Calculated work function and surface energy of films with (001) faces

Listed below are 8 films with (001) faces with their work function and surface energy, as computed with PBE in GPAW.

| crystal | crystal structure | film | work function (eV) | surface energy (J/m²) |
|---|---|---|---|---|
| MoAs(001) | Pnma | 9.7 Å | 3.54 | 1.9 |
| Au2Pd(001) | Cmcm | 8.2 Å | 5.18 | 1.1 |
| GaCo2As(001) | P2_1 | 9.4 Å | 4.49 | 1.1 |
| CoNiAs2(001) | Pnnm | 9.1 Å | 4.97 | 1.0 |
| Hf2TiCN2(001) | I4/mmm | 20.6 Å | 2.40 | 1.0 |
| Al3Ag(001) | C2/m | 5.0 Å | 4.23 | 0.6 |
| Cd(001) | fcc | 13.5 Å | 4.20 | 0.5 |
| NiSbS(001) | P2_13 | 6.0 Å | 4.55 | 0.5 |

For these crystals, the work function and the surface energy appear unrelated. The work function ranges from 2.40 eV for Hf2TiCN2(001) to 5.18 eV for Au2Pd(001). GaCo2As(001) and NiSbS(001) have nearly the same work function (4.49 eV and 4.55 eV) but clearly different values of surface energy (1.1 J/m² and 0.5 J/m²).